For 9 crystals that contain strontium we calculated the band gap and effective electron mass with PBE in VASP. The values are set out in the following table. Band gaps from PBE are typically lower than those measured. These results say nothing about whether every crystal listed can be synthesised. Some are known only from calculation.

```
crystal      structure  band gap (eV)  electron mass (mₑ)
Sr2ZnN2         I4/mmm           0.74                0.32
SrIn2S4           Cccm           2.17                0.27
SrLi4S2Br2      P4/mmm           2.66                0.65
SrCaZr2O6        I-42m           3.78                0.90
Ba3SrCl4F4        I4mm           5.51                0.59
Sr2YSbO6          I4/m           3.67                0.41
SrCdF4          P4/mmm           3.90                0.51
Sr2YInTe5       Cmc2_1           0.85                0.20
BaSrZn2N2F2     P2_1/m           1.35                0.29
```

There is a general tendency for the effective electron mass to be larger where the band gap is larger. SrIn2S4 and Sr2ZnN2 are an exception: the band gap of SrIn2S4 is larger (2.17 eV against 0.74 eV), but its effective electron mass of 0.27 mₑ is smaller than that of Sr2ZnN2 (0.32 mₑ). At the top of the range for effective electron mass is SrCaZr2O6, with 0.90 mₑ. At the bottom is Sr2YInTe5, with 0.20 mₑ.